For this report, 11 point defects in crystals that contain antimony were studied. Their distance to the site's neighbours and density of states near the Fermi level, as calculated with PBEsol in VASP, are shown in the table.

```
crystal      crystal structure                                           defect  mean distance to neighbours (Å)  DOS within 0.4 eV of the Fermi level (states/eV per atom)
Al2B3Sb5                  Imm2                                           20% Te                           2.3066                                                      0.185
NiSbS                    P2_13                       Ge-doped, cell of 24 atoms                           2.4539                                                      0.453
AlB3Sb2P2                 Cmm2                       Ge-doped, cell of 32 atoms                           2.5580                                                      0.128
In2SbP                     R3m                                         14.3% Si                           2.5888                                                      0.141
AuSb2                     Pa-3                       As-doped, cell of 24 atoms                           2.6774                                                      0.403
GaInSbP                   P3m1                                         11.1% Sn                           2.6964                                                      0.225
Al2Ga2Sb3As                R3m                       Cd-doped, cell of 32 atoms                           2.7298                                                      0.122
Ga2In2Sb3P                 R3m                                           25% Pb                           2.7669                                                      0.185
NaZnSb                  P4/nmm                       Au-doped, cell of 24 atoms                           2.8225                                                      0.163
InSb                     I-4m2  12.5% Hg, −1% biaxial strain in the (001) plane                           3.0152                                                      0.391
Nb3Sb                    Pm-3n                       Ta-doped, cell of 32 atoms                           3.0406                                                      0.708
```

Among these crystals, the density of states near the Fermi level is highest for Ta-doped Nb3Sb (0.708 states/eV per atom) and lowest for Cd-doped Al2Ga2Sb3As (0.122 states/eV per atom). For this set of crystals, the distance to the site's neighbours does not follow the density of states near the Fermi level in any obvious way.